We computed the density and band gap of 10 crystals that contain lead with r2SCAN in VASP. The values are listed below.

| crystal | structure | density (g/cm³) | band gap (eV) |
|---|---|---|---|
| Cs4PbTeC | R3m | 3.7 | 1.20 |
| CsPbIBr2 | Pmn2_1 | 5.0 | 3.11 |
| SnPbF4 | C222_1 | 6.3 | 3.55 |
| Au2SiPbS4 | I222 | 6.5 | 1.58 |
| SiPb2C | P-4m2 | 7.8 | 0.00 |
| In5Pb3 | C222 | 8.7 | 0.00 |
| HfAl2PbO6 | P4/mmm | 8.8 | 2.56 |
| TiTaPb2O6 | P4/mmm | 9.5 | 0.00 |
| BaTa2PbO6 | P4/mmm | 9.8 | 0.00 |
| AgPb | CsCl type | 11.0 | 0.00 |

- Looking down the table, one sees that the density mostly runs opposite to the band gap: crystals with a larger band gap usually have a lower density.
- A comparison of SnPbF4 with Cs4PbTeC runs against this tendency: SnPbF4 has a larger band gap (3.55 eV against 1.20 eV), and yet its density, 6.3 g/cm³, is higher than the 3.7 g/cm³ of Cs4PbTeC.
- The comparison of HfAl2PbO6 with SiPb2C gives a further counterexample. The band gap is larger for HfAl2PbO6 (2.56 eV) than for SiPb2C (0.00 eV), while the density is higher for HfAl2PbO6 (8.8 g/cm³) than for SiPb2C (7.8 g/cm³).